The following table gathers 9 films that contain copper. For each of them, the work function and density of states near the Fermi level were obtained by calculation with PBEsol+D3(BJ) in GPAW. The geometry of each crystal comes from an earlier relaxation with PBE, which is a different method from the one used here.

| crystal | crystal structure | film | work function (eV) | DOS within 0.2 eV of the Fermi level (states/eV per atom) |
|---|---|---|---|---|
| Al3Cu2(0001) | P-3m1 | 10.1 Å | 4.3 | 0.41 |
| Li2Zn3Cu(111) | – | 11 Å, Cu at the surface | 4.4 | 0.38 |
| Cu2AgSn(100) | Ama2 | 6.7 Å | 4.6 | 0.40 |
| CuAu(11-20) | WC type | 5.7 Å | 4.7 | 0.29 |
| ZnCu(110) | CsCl type | 10.5 Å | 4.7 | 0.35 |
| Cu2As(001) | P4/nmm | 17.8 Å | 4.8 | 0.41 |
| AlCu3(100) | Pmmn | 6.4 Å | 4.9 | 0.42 |
| CuO(101) | P4_2/mmc | 10.3 Å | 5.1 | 0.61 |
| CuAgS2(010) | P2_1/c | 4.7 Å | 6.0 | 0.99 |

As a broad tendency, the crystals with the higher density of states near the Fermi level are also those with the larger work function, but the tendency admits exceptions. Compare Al3Cu2(0001) with CuAu(11-20). The density of states near the Fermi level is 0.41 states/eV per atom for Al3Cu2(0001) and 0.29 states/eV per atom for CuAu(11-20), so that of Al3Cu2(0001) is higher. Even so, the work function of Al3Cu2(0001), 4.3 eV, is smaller than that of CuAu(11-20), 4.7 eV. The highest density of states near the Fermi level in the table belongs to CuAgS2(010) (0.99 states/eV per atom), the lowest to CuAu(11-20) (0.29 states/eV per atom).